Sheets that contain tungsten: mean nearest-neighbour distance and layer spacing

The table below has 13 sheets that contain tungsten in it. The columns are mean nearest-neighbour distance and layer spacing. None of it is measured. It all comes from PET-OMat-S+D3(BJ) runs in UPET.

<table>
<tr><th>crystal</th><th>form</th><th>mean nearest-neighbour distance (Å)</th><th>layer spacing (Å)</th></tr>
<tr><td>WS3</td><td>3 layers</td><td>2.225</td><td>5.4807</td></tr>
<tr><td>WMo3S8</td><td>2 layers</td><td>2.400</td><td>6.1224</td></tr>
<tr><td>W2MoS6</td><td>3 layers</td><td>2.404</td><td>6.1357</td></tr>
<tr><td>WS2</td><td>3 layers</td><td>2.408</td><td>6.1478</td></tr>
<tr><td>W2MoSeS5</td><td>2 layers</td><td>2.417</td><td>6.1972</td></tr>
<tr><td>W3MoSe2S6</td><td>2 layers</td><td>2.425</td><td>6.2201</td></tr>
<tr><td>WMoTeS3</td><td>2 layers</td><td>2.452</td><td>6.4941</td></tr>
<tr><td>WSeS</td><td>turned 180°, S over W</td><td>2.454</td><td>6.2972</td></tr>
<tr><td>WTeS</td><td>turned 180°, S over W</td><td>2.525</td><td>6.4671</td></tr>
<tr><td>WMoSe4</td><td>2 layers</td><td>2.531</td><td>6.4273</td></tr>
<tr><td>WSe2</td><td>3 layers</td><td>2.537</td><td>6.4519</td></tr>
<tr><td>WTeSe</td><td>parallel, Te over a hollow</td><td>2.606</td><td>6.6489</td></tr>
<tr><td>WMoTe4</td><td>2 layers</td><td>2.719</td><td>6.8854</td></tr>
</table>

Now compare the layer spacing with the mean nearest-neighbour distance. A larger layer spacing mostly comes with a larger mean nearest-neighbour distance. Here's an exception. The layer spacing of WMoTeS3, 6.4941 Å, is larger than the 6.4273 Å of WMoSe4. Even so, the mean nearest-neighbour distance of WMoTeS3 is smaller: 2.452 Å, where WMoSe4 has 2.531 Å.